Using Quantum ESPRESSO with vdW-DF3-opt2, we computed the lattice parameter a and minimum direct gap of 6 crystals with the wurtzite structure. The results are listed in the table. The mean atomic mass followed from the formula and was therefore not one of the calculated results.

| crystal | a (Å) | mean atomic mass (u) | minimum direct gap (eV) |
|---|---|---|---|
| CdTe | 4.63 | 120.00 | 0.5 |
| ZnTe | 4.31 | 96.49 | 1.1 |
| MgTe | 4.57 | 75.95 | 2.4 |
| ZnS | 3.80 | 48.72 | 2.0 |
| GaN | 3.20 | 41.87 | 1.8 |
| BP | 3.19 | 20.89 | 2.8 |

The largest lattice parameter a in the table was found for CdTe, at 4.63 Å, while the smallest lattice parameter a was that of BP, at 3.19 Å. When the crystals were compared, those with a higher mean atomic mass mostly also had a larger lattice parameter a. The trend was broken by ZnTe and MgTe: although the mean atomic mass of ZnTe (96.49 u) was higher than that of MgTe (75.95 u), its lattice parameter a (4.31 Å) was smaller than that of MgTe (4.57 Å).